Volume per atom, density and Poisson's ratio for a set of crystals of three elements

Calculations with MS2 in GPAW supply the volume per atom, density and Poisson's ratio of 6 crystals of three elements, and these values make up the table below.

```
crystal         structure  volume per atom (Å³)  density (g/cm³)  Poisson's ratio
Al2SbAs             P-4m2                 25.99             4.00           0.2602
LiGaC            P6_3/mmc                 12.50             3.93           0.2729
CsLi3S2             P-3m1                 32.67             1.85           0.2912
RbPbI3   cubic perovskite                 49.33             4.53           0.3091
TlPbI3   cubic perovskite                 48.50             5.42           0.3384
LiAgS        half-Heusler                 17.75             4.58           0.3642
```

The Poisson's ratio is highest for LiAgS, which reaches 0.3642, and lowest for Al2SbAs, which has 0.2602. On the whole, crystals with a higher Poisson's ratio also have a higher density. Consider, as a counterexample, CsLi3S2 and Al2SbAs. The Poisson's ratio is 0.2912 for CsLi3S2 and 0.2602 for Al2SbAs, whereas the density is 1.85 g/cm³ and 4.00 g/cm³, so the density of CsLi3S2 is lower despite its higher Poisson's ratio.